# How films with (001) faces compare: ionisation energy and minimum direct gap

This table covers 12 films with (001) faces. Its columns show the ionisation energy and minimum direct gap. Each value is the result of a calculation with HSE06@PBE, done in GPAW. These calculations start from structures that were already relaxed with LDA.

| crystal | crystal structure | film | ionisation energy (eV) | minimum direct gap (eV) |
|---|---|---|---|---|
| SiO2(001) | P4_32_12 | 15.5 Å | 9.3 | 5.850 |
| NaF(001) | rock salt | 4.5 Å | 8.6 | 7.692 |
| MgSiO3(001) | Pnma | 9.5 Å | 8.1 | 5.472 |
| ZrHfO4(001) | P2_1/c | 5.3 Å | 7.9 | 5.356 |
| RbF(001) | rock salt | 5.5 Å | 7.3 | 6.769 |
| AlGaInN3(001) | P2_1 | 4.9 Å | 6.6 | 2.484 |
| MgO(001) | rock salt | 10.4 Å | 6.5 | 5.239 |
| Ta2O5(001) | C2/m | 3.4 Å | 6.4 | 2.871 |
| HfO2(001) | rutile | 8.0 Å | 6.4 | 4.811 |
| BaCO3(001) | Pnma | 8.9 Å | 5.4 | 4.894 |
| Na4Br2O(001) | I4/mmm | 21.8 Å | 5.4 | 3.762 |
| Ba2SnO4(001) | I4/mmm | 19.8 Å | 5.0 | 4.185 |

- Sort the crystals by ionisation energy, and the minimum direct gap mostly climbs along with it.
- AlGaInN3(001) and BaCO3(001) go against the trend. The ionisation energy is 6.6 eV for AlGaInN3(001) and 5.4 eV for BaCO3(001). But the minimum direct gap is 2.484 eV for AlGaInN3(001) and 4.894 eV for BaCO3(001), so it is smaller for AlGaInN3(001).
- AlGaInN3(001) and MgO(001) nearly match in ionisation energy (6.6 eV and 6.5 eV). Their minimum direct gap values, 2.484 eV and 5.239 eV, are far apart.